### Table of longitudinal speed of sound and elastic constant C12 for crystals that contain germanium

We look at 6 crystals that contain germanium. The table gives their longitudinal speed of sound and elastic constant C12. The values were calculated in SIESTA 5.4.2 with PW91.

| crystal | structure | longitudinal speed of sound (km/s) | C12 (GPa) |
|---|---|---|---|
| LuIn2Ge | P4/mmm | 3.25 | 46.46 |
| Ca3GeAs | Pm-3m | 4.68 | 9.69 |
| Ca3GeP | Pm-3m | 5.21 | 11.47 |
| Ti2Pt2SiGe | P-4m2 | 5.22 | 98.57 |
| Si3Ge5 | P-43m | 5.94 | 45.10 |
| Ca3GeN | Pm-3m | 5.98 | 34.52 |

Ca3GeN has the highest longitudinal speed of sound in the table, 5.98 km/s. The lowest longitudinal speed of sound belongs to LuIn2Ge, with 3.25 km/s. Is the elastic constant C12 related to the longitudinal speed of sound here? The table shows no clear link. Going down the group in Ca3GeN 5.98 km/s, Ca3GeP 5.21 km/s, Ca3GeAs 4.68 km/s, the longitudinal speed of sound falls step by step. A similar longitudinal speed of sound does not mean a similar elastic constant C12. Ca3GeP and Ti2Pt2SiGe show this. Their longitudinal speed of sound values are 5.21 km/s and 5.22 km/s. Their elastic constant C12 values are 11.47 GPa and 98.57 GPa.